Values of mean nearest-neighbour distance, minimum direct gap and effective electron mass for crystals of space group Pm

Here we look at 15 crystals of space group Pm. For each one the table gives mean nearest-neighbour distance, minimum direct gap and effective electron mass, calculated with r2SCAN using VASP 6.6.1.

```
crystal       mean nearest-neighbour distance (Å)  minimum direct gap (eV)  electron mass (mₑ)
B4PN3                                        1.63                      1.9                0.43
K2GeSnCl6                                    2.58                      3.5                1.71
ZnCdSeS                                      2.43                      1.4                0.14
LaLuY2O6                                     2.26                      4.5                1.19
La2Lu2N3F3                                   2.30                      2.4                0.78
MgZnCd2O4                                    2.03                      0.9                0.19
ScAlGa2N4                                    1.93                      3.2                0.29
Cd2Ag4GeSnS8                                 2.40                      0.9                0.15
K4ZnHgCl8                                    2.60                      3.5                0.89
Ga3In2B3N8                                   1.72                      0.7                0.30
Pb4Te2SeS                                    2.93                      0.4                0.44
Sc2AlIn3N6                                   2.22                      2.2                0.41
ZrSi7C8                                      1.90                      2.0                0.46
Ca2ZrSnO6                                    2.10                      3.8                0.37
Be7HgTe8                                     2.47                      1.6                0.27
```

We find no clear trend connecting effective electron mass and mean nearest-neighbour distance for these crystals. Pb4Te2SeS has the largest mean nearest-neighbour distance in the table, 2.93 Å. At the other end, B4PN3 has the smallest mean nearest-neighbour distance, 1.63 Å.